For 7 films with (010) faces that contain phosphorus, the ionisation energy, minimum direct gap and electron affinity were calculated with PBE+D3(BJ), using GPAW, and are collected in the table. The crystal structures had been relaxed beforehand with PBE.

```
crystal             crystal structure    film  ionisation energy (eV)  minimum direct gap (eV)  electron affinity (eV)
Ga3SbAsP(010)                      Cm   6.2 Å                     5.0                    0.736                   4.684
Al4SbAsP2(010)                     Cm  10.1 Å                     5.2                    0.914                   4.522
Ga6As5P(010)                       Cm  12.1 Å                     5.0                    1.044                   3.944
Al3GaAs3P(010)                     Cm  10.0 Å                     5.3                    1.210                   4.451
AlIn2As2P(010)                     Cm   8.4 Å                     5.2                    1.264                   3.937
Al2Ga2InAs2P3(010)                 Cm   8.0 Å                     5.2                    1.515                   3.921
Al2GaP3(010)                       Cc  11.7 Å                     5.6                    1.665                   4.398
```

In general, the electron affinity is smaller where the minimum direct gap is larger. One exception is given by Al2GaP3(010) and AlIn2As2P(010), with values of minimum direct gap of 1.665 eV and 1.264 eV and values of electron affinity of 4.398 eV and 3.937 eV. Here the crystal with the larger minimum direct gap, Al2GaP3(010), has the larger electron affinity. The electron affinity ranges from 3.921 eV for Al2Ga2InAs2P3(010) to 4.684 eV for Ga3SbAsP(010).